The table holds calculated volume per atom, elastic constant C12 and elastic constant C11 of 8 crystals that contain zirconium. Method: optB88-vdW. Program: SIESTA.

| crystal | structure | volume per atom (Å³) | C12 (GPa) | C11 (GPa) |
|---|---|---|---|---|
| ZrSeS | P3m1 | 24.44 | 27 | 124.67 |
| ZrSe2 | fluorite | 24.10 | 48 | 166.44 |
| ZrS2 | fluorite | 20.55 | 54 | 213.00 |
| ZrO2 | P4_2/mnm | 13.05 | 182 | 245.57 |
| ZrN | rock salt | 12.22 | 103 | 522.99 |
| ZrO2 | P4_2/nmc | 11.50 | 213 | 345.48 |
| ZrO2 | fluorite | 11.18 | 101 | 533.00 |
| ZrTiN2 | P4/mmm | 11.07 | 189 | 463.00 |

Crystals with a higher elastic constant C11 mostly have a smaller volume per atom. ZrN and ZrO2 (P4_2/nmc) break the trend. The elastic constant C11 is higher for ZrN (522.99 GPa) than for ZrO2 (P4_2/nmc) (345.48 GPa). The volume per atom is larger for ZrN (12.22 Å³) than for ZrO2 (P4_2/nmc) (11.50 Å³). The series ZrO2 (fluorite) 11.18 Å³, ZrS2 20.55 Å³, ZrSe2 24.10 Å³ replaces one element by the next one down its group. The volume per atom increases at each step.